This table holds effective hole mass and minimum direct gap for 12 crystals of two elements. The calculations used GLLB-SC as implemented in GPAW 26.7.0. The structures were relaxed beforehand with rev-vdW-DF2. Unlike the other columns, the mean atomic mass follows directly from the formula.

| crystal | structure | mean atomic mass (u) | hole mass (mₑ) | minimum direct gap (eV) |
|---|---|---|---|---|
| GeF2 | P2_12_12_1 | 36.9 | 1.98 | 6.741 |
| MoO3 | Pnma | 36.0 | 1.79 | 4.123 |
| SnCl2 | Pnma | 63.2 | 1.31 | 5.194 |
| GeO | Cmc2_1 | 44.3 | 1.19 | 3.630 |
| MoSe2 | P6_3/mmc | 84.6 | 1.00 | 1.803 |
| MoSe2 | R3m | 84.6 | 0.99 | 1.862 |
| SnO | Cmc2_1 | 67.4 | 0.94 | 2.850 |
| Sn5O6 | P2_1/c | 62.7 | 0.86 | 3.094 |
| MoS2 | R3m | 53.4 | 0.78 | 2.097 |
| WS2 | R3m | 82.7 | 0.69 | 2.269 |
| Si3H | P-3m1 | 21.3 | 0.33 | 2.074 |
| BAs | P-6m2 | 42.9 | 0.32 | 1.158 |

The largest effective hole mass is found for GeF2 (1.98 mₑ), the smallest effective hole mass for BAs (0.32 mₑ). Crystals with a larger minimum direct gap mostly have a larger effective hole mass as well. WS2 is an exception. Its minimum direct gap is larger than that of MoSe2 (P6_3/mmc) (2.269 eV against 1.803 eV), but its effective hole mass is smaller (0.69 mₑ against 1.00 mₑ).